For 13 tin-doped crystals, the table gives the distance to the site's neighbours, change in volume per atom and substitution energy as calculated with SevenNet-l3i5 in SevenNet.

| crystal | crystal structure | defect | mean distance to neighbours (Å) | change in volume (%) | substitution energy (eV) |
|---|---|---|---|---|---|
| LaNbO4 | I4_1/a | Sn-doped, cell of 24 atoms | 1.9930 | 0.18 | 5.42 |
| LuAl2GaO6 | R3 | Sn-doped, cell of 40 atoms | 2.1551 | 2.82 | 2.32 |
| ZrHfTiN3 | P3m1 | Sn-doped, +3% biaxial strain in the (0001) plane, cell of 24 atoms | 2.2614 | 1.56 | 5.47 |
| Sc2AlInN4 | P2/m | Sn-doped, cell of 32 atoms | 2.2655 | 2.32 | 2.90 |
| Y2Sc2InN5 | R3m | Sn-doped, cell of 40 atoms | 2.2857 | -0.01 | 0.11 |
| MgNi4S8 | R-3m | Sn-doped, cell of 26 atoms | 2.5394 | 6.19 | 0.00 |
| Co | fcc | Sn-doped, cell of 27 atoms | 2.6063 | 2.68 | 0.50 |
| GaAlAs2 | P3m1 | Sn-doped, cell of 36 atoms | 2.6528 | 1.43 | 0.73 |
| AlIn5As6 | Cm | Sn-doped, cell of 24 atoms | 2.6928 | 0.46 | 0.58 |
| AlGa3Sb4 | Pmm2 | Sn-doped, cell of 32 atoms | 2.6991 | -0.13 | 0.38 |
| Ge | Pm-3m | Sn-doped, cell of 32 atoms | 2.8264 | 1.80 | 0.15 |
| ZrTi2H3 | Ama2 | Sn-doped, cell of 24 atoms | 2.9702 | -1.50 | 0.01 |
| Th2GaH4 | I4/mcm | Sn-doped, cell of 42 atoms | 3.2286 | 1.36 | -0.15 |

Distance to the site's neighbours and substitution energy mostly run opposite: a larger distance to the site's neighbours usually comes with a lower substitution energy. Sn-doped AlIn5As6 and Sn-doped Y2Sc2InN5 are an exception. With 2.6928 Å against 2.2857 Å, Sn-doped AlIn5As6 has the larger distance to the site's neighbours, yet its substitution energy of 0.58 eV is higher than the 0.11 eV of Sn-doped Y2Sc2InN5. Of the crystals, 3 contain nitrogen. Their mean substitution energy is 2.83 eV, against 0.99 eV for the others. Defect energies are for neutral defects, with atoms exchanged with the pure elements.